Below, formation energy, density and lattice parameter b for 6 crystals of space group P-1 that contain iodine. All of it was calculated in the unnamed plane-wave code at the r2SCAN+D3(BJ) level.

```
crystal     formation energy (eV/atom)  density (g/cm³)  b (Å)
HgH4C3I2N                      -0.2340              4.3  8.431
H2SeC6S2I2                      0.2130              3.4  8.375
TeH2C6S2I2                      0.2339              3.3  8.154
H2C6S2I2O                       0.0214              3.1  7.515
HC4IN                           0.1780              3.0  6.502
H7C14IN2                        0.0530              2.1  8.136
```

The lattice parameter b spans from HC4IN, at 6.502 Å, to HgH4C3I2N, at 8.431 Å. As the density goes up, the lattice parameter b mostly goes up with it. H2C6S2I2O breaks this: its density is higher than that of H7C14IN2, 3.1 g/cm³ against 2.1 g/cm³, yet its lattice parameter b is smaller, 7.515 Å against 8.136 Å.